Computed densities of states near the Fermi level for a set of crystals of three elements

For 9 crystals of three elements, the densities of states near the Fermi level were calculated with MS2, using VASP 6.6.1. The results are gathered in the table below. The crystal structures were relaxed beforehand with PBEsol, a different method from the one used for these values. The mean atomic mass follows from the formula alone, so it is not among the calculated results.

```
crystal   structure  mean atomic mass (u)  DOS within 0.2 eV of the Fermi level (states/eV per atom)
LaNi2Ge2     I4/mmm                  80.3                                                      0.750
ZrTi2N3      I4/mmm                  38.2                                                      0.366
TaSbSe5        I4mm                  99.7                                                      0.420
Co3Ni2Ru       Pmmm                  65.9                                                      0.928
ZrTiSi4        Amm2                  41.9                                                      0.213
LuFe2Pb2     I4/mmm                 140.2                                                      0.664
GeSn2Pb        Pmm2                 129.3                                                      0.124
Hg4SnSe5     I4/mmm                 131.6                                                      0.290
Cd3SbP         Pmm2                  98.0                                                      0.170
```

Of all the crystals listed, Co3Ni2Ru has the highest density of states near the Fermi level, at 0.928 states/eV per atom. The lowest density of states near the Fermi level belongs to GeSn2Pb, at 0.124 states/eV per atom. Knowing the mean atomic mass of a crystal here tells us little about its density of states near the Fermi level.